The table below lists the formation energy, net spin moment per atom, density of states near the Fermi level and degree of spin polarisation near the Fermi level of 13 crystals that contain copper, calculated with PBEsol in VASP 6.6.1.

```
crystal            formation energy (eV/atom)  net moment per atom (μB)  DOS within 0.2 eV of the Fermi level (states/eV per atom)  degree of spin polarisation (%)
BaMnCu2 (P4/mmm)                         0.36                      0.99                                                      0.668                             33.0
Co2CuAg (R3m)                            0.22                      0.81                                                      0.588                             47.9
CoCu3 (P-6m2)                            0.09                      0.37                                                      0.638                             46.9
Co2Ni3Cu2 (Cm)                           0.05                      0.67                                                      1.118                             68.5
Al2Co2Cu3 (R3m)                          0.04                      0.37                                                      0.753                             49.2
CoCu5Pt (Cm)                             0.03                      0.23                                                      0.717                             53.6
Mn2Ni3Cu3 (P4mm)                        -0.01                      1.13                                                      0.337                             23.7
AlCoCu2 (R3m)                           -0.01                      0.24                                                      0.692                             44.4
CoCuPdSn (Pmm2)                         -0.08                      0.24                                                      0.920                             49.1
KVCu3S4 (P-43m)                         -0.59                      0.11                                                      0.462                            100.0
LaCoCuSi2 (I-4m2)                       -0.64                      0.12                                                      0.702                             22.5
Al5CoCuPt2Ir (Pm)                       -0.74                      0.04                                                      0.333                              3.5
Cs2CoCuF6 (Fm-3m)                       -2.08                      0.27                                                      1.094                             52.1
```

Sorting the table by formation energy shows the net spin moment per atom changing in the same direction in most cases, if not in all. Among the crystals that break the pattern are CoCu3 and Mn2Ni3Cu3, where a higher formation energy for CoCu3 (0.09 eV/atom against -0.01 eV/atom) goes with a smaller net spin moment per atom (0.37 μB against 1.13 μB). A similar exception holds for CoCu5Pt compared with Cs2CoCuF6: with 0.03 eV/atom against -2.08 eV/atom, CoCu5Pt has the higher formation energy, but its net spin moment per atom is smaller, at 0.23 μB as opposed to 0.27 μB for Cs2CoCuF6. The net spin moment per atom ranges from 0.04 μB for Al5CoCuPt2Ir to 1.13 μB for Mn2Ni3Cu3. It should be kept in mind that calculations like these cannot tell whether all of the crystals are realisable, and some have never been made.